This page collects 12 crystals of three elements together with their minimum direct gaps, which we calculated with PBE using SIESTA. Before these calculations, all structures were relaxed with r2SCAN. The mean atomic mass is included for reference and is fixed by the formula, not by any calculation.

| crystal | mean atomic mass (u) | minimum direct gap (eV) |
|---|---|---|
| Na2Si2O5 (Ccc2) | 20 | 4.719 |
| Zr3HfO8 (Amm2) | 48 | 4.148 |
| Na3TaO8 (I-42m) | 31 | 2.718 |
| HfGe3O8 (Cmmm) | 44 | 1.773 |
| Al2AsP (Pmn2_1) | 40 | 1.717 |
| Ba2PCl (R-3m) | 85 | 1.475 |
| MgGeO2 (R-3m) | 32 | 1.464 |
| Cs5NaSe3 (P-62m) | 103 | 1.236 |
| BaTeS2 (P-42_1m) | 82 | 1.207 |
| W2MoO9 (Cmmm) | 51 | 0.956 |
| Y2GeTe4 (I-4m2) | 109 | 0.625 |
| Pb6SeS5 (C2/m) | 124 | 0.469 |

There is a general tendency for the mean atomic mass to be lower in crystals whose minimum direct gap is larger, with some exceptions. Zr3HfO8 and MgGeO2 break the pattern: Zr3HfO8 has the larger minimum direct gap of the two (4.148 eV versus 1.464 eV), and still its mean atomic mass (48 u) is higher than that of MgGeO2 (32 u). A further exception is found in Ba2PCl and W2MoO9, where Ba2PCl has the larger minimum direct gap of the two (1.475 eV versus 0.956 eV) while its mean atomic mass (85 u) is higher than that of W2MoO9 (51 u).